The following 8 crystals of space group P6_3/mmc that contain arsenic are listed with their mean nearest-neighbour distance and formation energy, as calculated with PBE in the unnamed program. Unlike the other columns, the mean atomic mass is not calculated but taken from the formula of each crystal.

| crystal | mean atomic mass (u) | mean nearest-neighbour distance (Å) | formation energy (eV/atom) |
|---|---|---|---|
| Sr3BAsO3 | 50 | 2.073 | -2.36 |
| Sr4AuPt3As4 | 119 | 2.780 | -0.99 |
| Ca3BAsO3 | 32 | 1.979 | -2.39 |
| Rb3As | 83 | 3.569 | -0.27 |
| Sr4Au3PtAs4 | 120 | 2.816 | -0.96 |
| LaAs | 107 | 3.011 | -1.34 |
| SrPtAs | 119 | 2.775 | -1.01 |
| Ba3BAsO3 | 68 | 2.172 | -2.30 |

On the whole, the formation energy and the mean nearest-neighbour distance rise together: where the formation energy is higher, the mean nearest-neighbour distance is mostly larger too. One counterexample is Sr4AuPt3As4, whose formation energy of -0.99 eV/atom is higher than that of LaAs (-1.34 eV/atom), although its mean nearest-neighbour distance, 2.780 Å, is smaller than the 3.011 Å of LaAs. Not all of these crystals have necessarily been made. Such calculations cannot tell which can be, and some exist only on paper.